# Crystals of space group Cm that contain oxygen compared by band gap, effective electron mass and formation energy

We calculate the band gap, effective electron mass and formation energy of 19 crystals of space group Cm that contain oxygen. We use PBEsol and run the calculations in VASP. The table below shows the results. The formula fixes the mean atomic mass. The calculations do not produce it.

| crystal | band gap (eV) | mean atomic mass (u) | electron mass (mₑ) | formation energy (eV/atom) |
|---|---|---|---|---|
| ScTaNbAlO8 | 3.360 | 39.5 | 1.2 | -3.078 |
| LaScTa2O8 | 3.334 | 56.1 | 1.5 | -3.229 |
| Sc2TaNbO8 | 3.324 | 41.0 | 1.0 | -3.225 |
| Lu3AlO6 | 3.278 | 64.8 | 0.4 | -3.320 |
| YSc2InO6 | 3.218 | 39.0 | 0.5 | -3.065 |
| Ba3SrSn2O8 | 2.783 | 61.8 | 0.4 | -2.490 |
| Lu2TaAsO8 | 2.779 | 61.2 | 1.6 | -2.727 |
| HfGeN2O | 2.576 | 59.0 | 0.6 | -1.394 |
| ZrSnPb2O6 | 2.510 | 72.0 | 0.3 | -2.040 |
| ZrTi3O8 | 2.257 | 30.2 | 0.7 | -3.230 |
| Na3TaNb2O9 | 2.115 | 38.6 | 0.5 | -2.631 |
| AlGa2BiO6 | 2.069 | 47.1 | 0.8 | -1.955 |
| WSnO5 | 2.063 | 54.6 | 1.6 | -1.873 |
| Hf2N2O | 1.809 | 80.2 | 1.2 | -2.313 |
| Li4Sn2S5O | 1.745 | 36.8 | 0.4 | -1.030 |
| NbVWO8 | 1.256 | 41.4 | 0.7 | -2.411 |
| ZnSnO2 | 1.219 | 54.0 | 0.2 | -1.360 |
| ZnCd2Sn3O6 | 1.007 | 61.9 | 0.2 | -1.280 |
| Mg2ZnCd2O5 | 0.825 | 41.9 | 0.2 | -1.769 |

At the top of the band gap scale stands ScTaNbAlO8, with 3.360 eV. At the bottom stands Mg2ZnCd2O5, with 0.825 eV. The table shows a trend. The band gap is usually smaller in crystals whose formation energy is higher.

An exception is HfGeN2O against NbVWO8. Its formation energy is higher (-1.394 eV/atom against -2.411 eV/atom), yet its band gap is larger (2.576 eV against 1.256 eV). We see the same break with YSc2InO6 and ZrTi3O8. For YSc2InO6, the formation energy is -3.065 eV/atom and the band gap is 3.218 eV. For ZrTi3O8, the formation energy is -3.230 eV/atom and the band gap is 2.257 eV. So YSc2InO6 has the higher formation energy, yet its band gap is larger. Group the crystals. Those that contain zinc (3 of them) average 1.017 eV in band gap. The remaining ones average 2.530 eV. Sc2TaNbO8 and ZrTi3O8 match closely in formation energy, at -3.225 eV/atom and -3.230 eV/atom. In band gap they differ clearly, with 3.324 eV and 2.257 eV.